## Computed density of states near the Fermi level and substitution energy of tantalum-doped crystals

We calculated density of states near the Fermi level and substitution energy for 13 tantalum-doped crystals with PBEsol in VASP 6.6.1, and the results are collected in the table below.

| crystal | crystal structure | defect | DOS within 0.4 eV of the Fermi level (states/eV per atom) | substitution energy (eV) |
|---|---|---|---|---|
| YB2C2 | P4/mbm | Ta-doped, cell of 40 atoms | 0.153 | 3.4 |
| NbSi3C4 | P3m1 | Ta-doped, cell of 32 atoms | 0.252 | -0.2 |
| Hf2CO | R-3m | Ta-doped, cell of 28 atoms | 0.281 | 1.4 |
| Zr3Hf2NbN6 | P3m1 | Ta-doped, cell of 48 atoms | 0.281 | 0.1 |
| NbWSi3C5 | P3m1 | Ta-doped, cell of 40 atoms | 0.299 | -0.1 |
| Hf2Nb2CN3 | Pm | Ta-doped, cell of 32 atoms | 0.302 | 0.1 |
| Ti3VSi8 | C222 | Ta-doped, cell of 24 atoms | 0.309 | 0.3 |
| NbWC | P3m1 | Ta-doped, cell of 27 atoms | 0.371 | -0.8 |
| IrO2 | P4_2/mnm | Ta-doped, cell of 24 atoms | 0.405 | -5.9 |
| W3Mo2N5 | Cm | Ta-doped, cell of 30 atoms | 0.498 | -2.1 |
| ZrHfWMo3 | R3m | Ta-doped, cell of 24 atoms | 0.573 | 0.1 |
| ZrHfMo4 | F-43m | Ta-doped, cell of 24 atoms | 0.589 | 0.5 |
| ZrTi2 | P-6m2 | Ta-doped, cell of 36 atoms | 1.199 | 0.2 |

We could not find any clear link between substitution energy and density of states near the Fermi level in these results. The 4 crystals that contain zirconium have a mean density of states near the Fermi level of 0.660 states/eV per atom, against 0.319 states/eV per atom for the rest.

We treat the defects as neutral and take the pure elements as the source and sink for exchanged atoms.